We begin with a table of 8 crystals of space group Imm2 and their estimated Vickers hardness and volume per atom. The values come from calculations with MACE-MPA-0, carried out in MACE.

```
crystal      estimated Vickers hardness (GPa)  volume per atom (Å³)
In3SbAs2                                  2.7                  31.8
Ga2In3SbAs4                               3.4                  28.6
Ga2In3P5                                  5.1                  24.3
AlGa4As5                                  5.1                  23.6
Si3GeC2                                  10.4                  13.3
Al3Ga2AsN4                                9.9                  13.1
Ge3Sn3N8                                 14.6                  11.9
Si4SnC5                                  20.3                  11.6
```

The volume per atom of In3SbAs2, 31.8 Å³, is the largest in the table, while that of Si4SnC5, 11.6 Å³, is the smallest. If we compare the estimated Vickers hardness with the volume per atom, we see a general tendency for a higher estimated Vickers hardness to come with a smaller volume per atom. Si3GeC2 and Al3Ga2AsN4 are one example that goes against this tendency. Si3GeC2 has the higher estimated Vickers hardness (10.4 GPa against 9.9 GPa), but its volume per atom is larger: 13.3 Å³ against 13.1 Å³. The 3 crystals that contain indium have a mean volume per atom of 28.2 Å³, while the others average 14.7 Å³.